## Poisson's ratio and minimum optical phonon frequency in a set of crystals of space group P3m1 that contain selenium

We calculated the Poisson's ratio and minimum optical phonon frequency of 15 crystals of space group P3m1 that contain selenium with PBEsol, using GPAW. The results are summarized in the table. The column for mean atomic mass needs no calculation, since the formula determines it.

| crystal | Poisson's ratio | min. optical phonon at Γ (cm⁻¹) | mean atomic mass (u) |
|---|---|---|---|
| MgCd2Te2Se | 0.348 | 26.5 | 97.22 |
| Cd6TeSe3S2 | 0.369 | 20.0 | 91.92 |
| LiInSe2 | 0.339 | 36.9 | 69.93 |
| Zn2HgTeSe2 | 0.330 | 26.7 | 102.82 |
| ZnSnSeS | 0.246 | 38.0 | 73.78 |
| Zn4Te2SeS | 0.306 | 34.4 | 78.47 |
| Cd2Hg2Te3Se | 0.359 | 20.4 | 135.97 |
| Mg2Hg2SeS3 | 0.375 | 22.4 | 78.12 |
| Cd3Hg3Se5S | 0.375 | 17.2 | 113.83 |
| MgCdHgSe3 | 0.367 | 24.6 | 95.70 |
| CdHg2Te2Se | 0.359 | 21.4 | 141.29 |
| ZnCd2Te2Se | 0.348 | 26.4 | 104.06 |
| MgZn2SeS2 | 0.336 | 51.0 | 49.69 |
| Mg3Te2Se | 0.357 | 31.9 | 67.85 |
| Zn2TeSe | 0.305 | 44.1 | 84.33 |

On the whole, the minimum optical phonon frequency and the Poisson's ratio move in opposite directions: a higher minimum optical phonon frequency mostly goes with a lower Poisson's ratio. For LiInSe2 and Zn2HgTeSe2, the relation is reversed. The minimum optical phonon frequency of LiInSe2 is higher (36.9 cm⁻¹ against 26.7 cm⁻¹), but its Poisson's ratio is higher (0.339 against 0.330). The 6 crystals that contain zinc have a mean Poisson's ratio of 0.312, while the others have a mean of 0.361.